This brief covers 14 crystals of three elements. Their volume per atom, density and formation energy, as listed in the table, were calculated with SevenNet-l3i5 in SevenNet 0.13.0. Unlike the other columns, the mean atomic mass is determined by the formula alone.

| crystal | structure | volume per atom (Å³) | mean atomic mass (u) | density (g/cm³) | formation energy (eV/atom) |
|---|---|---|---|---|---|
| Pd8SiGe3 | P-6m2 | 15.18 | 91 | 10.0 | -0.49 |
| TiMo5N6 | P-3m1 | 10.21 | 51 | 8.3 | -0.40 |
| ZrNbC2 | R-3m | 12.21 | 52 | 7.1 | -0.73 |
| NaTaO3 | R3c | 12.24 | 50 | 6.8 | -2.65 |
| In3Ag5O4 | Pm | 19.28 | 79 | 6.8 | -0.33 |
| La4Ti3O12 | R-3 | 12.58 | 47 | 6.2 | -3.35 |
| La3AlO | Pm-3m | 25.55 | 92 | 6.0 | -1.36 |
| LiMg2Au | Heusler | 17.87 | 63 | 5.9 | -0.47 |
| ZrTiO4 | P4/mmm | 10.43 | 34 | 5.4 | -2.98 |
| MgGeAs2 | R-3m | 20.35 | 62 | 5.0 | -0.11 |
| YAlO3 | P6_3/mmc | 12.09 | 33 | 4.5 | -3.23 |
| CaY6Ag | P-6m2 | 31.42 | 85 | 4.5 | 0.11 |
| Al2TeC | R3m | 18.53 | 48 | 4.3 | -0.06 |
| LaAlS3 | cubic perovskite | 20.54 | 52 | 4.2 | -1.43 |

Of all entries, the volume per atom is largest for CaY6Ag, at 31.42 Å³, and smallest for TiMo5N6, at 10.21 Å³. Crystals with a larger volume per atom tend to have a higher mean atomic mass as well. LaAlS3 and Pd8SiGe3 run against this tendency. The volume per atom of LaAlS3 is larger (20.54 Å³ against 15.18 Å³), yet its mean atomic mass is lower (52 u against 91 u).